# Change in volume per atom and substitution energy for a set of point defects in crystals that contain gallium

I ran MACE-MPA-0 calculations in MACE 0.3.16 for 10 point defects in crystals that contain gallium, and the table below gives the change in volume per atom and substitution energy that came out of them.

```
crystal    crystal structure                                                                defect  change in volume (%)  substitution energy (eV)
AlGaPN                  P3m1                                             O-doped, cell of 36 atoms                 0.936                     -1.94
ScGa2InO6                 R3                                            Si-doped, cell of 40 atoms                -2.709                     -1.76
Ga2PN                  P-4m2                                             S-doped, cell of 32 atoms                 3.489                     -1.32
AlGa4N5                  R3m                                            Si-doped, cell of 40 atoms                -0.866                     -1.01
La2GaIn               P4/mmm                                            Zn-doped, cell of 32 atoms                -0.111                      0.45
GaAl3N4                 P3m1                                            Ge-doped, cell of 32 atoms                 0.539                      1.13
GaN                 wurtzite  Cd-doped, +4.5% biaxial strain in the (0001) plane, cell of 36 atoms                 0.614                      1.87
SrGa2H2                P-3m1                                            Zr-doped, cell of 40 atoms                -2.957                      2.39
LiGaSe2                P-4m2                                            Co-doped, cell of 32 atoms                -1.103                      2.47
YZnGaO4                  R3m                                            Ag-doped, cell of 28 atoms                 2.320                      3.02
```

No crystal in the table has a substitution energy above that of Ag-doped YZnGaO4, which is 3.02 eV, or below that of O-doped AlGaPN, which is -1.94 eV. Between the substitution energy and the change in volume per atom I can see no clear relation in this table. The defects are all neutral, and their energies refer to atoms exchanged with the pure elements.